The following table gives the density of states near the Fermi level and work function for 9 films that contain germanium. The values are results of revPBE calculations run in SIESTA. Prior to these calculations, the structures had been relaxed with PBE.

| crystal | crystal structure | film | DOS within 0.2 eV of the Fermi level (states/eV per atom) | work function (eV) |
|---|---|---|---|---|
| BaScSiGe(010) | – | 8 Å, Ge at the surface | 0.902 | 2.5 |
| NiPtSiGe(110) | P4mm | 7.1 Å | 0.349 | 4.6 |
| Ni2SiGe(010) | Pmc2_1 | 11.5 Å | 0.504 | 3.9 |
| WSiGe(010) | Pmmn | 16.1 Å | 0.550 | 4.3 |
| NiIrGe2(100) | Pmn2_1 | 5.4 Å | 0.501 | 4.3 |
| Ba2Sc2AlSi2Ge(010) | – | 8 Å, Al at the surface | 0.850 | 2.4 |
| Ba2Sc2Si2GeSn(010) | – | 8 Å, Sn at the surface | 0.749 | 2.2 |
| Pd2SiGe(100) | Pmn2_1 | 7.0 Å | 0.345 | 4.3 |
| ZrTiGe2(11-20) | R-3m | 5.7 Å | 0.770 | 3.9 |

The work function ranges from 2.2 eV for Ba2Sc2Si2GeSn(010) to 4.6 eV for NiPtSiGe(110). The data suggest an inverse link between density of states near the Fermi level and work function, in the sense that a smaller work function is mostly found together with a higher density of states near the Fermi level.

The trend does not hold for all pairs. The density of states near the Fermi level of BaScSiGe(010) is higher than that of Ba2Sc2Si2GeSn(010) (0.902 states/eV per atom against 0.749 states/eV per atom), but its work function is larger (2.5 eV against 2.2 eV). Averaged over the 3 crystals that contain scandium, the work function is 2.4 eV. The average for the other crystals is 4.2 eV.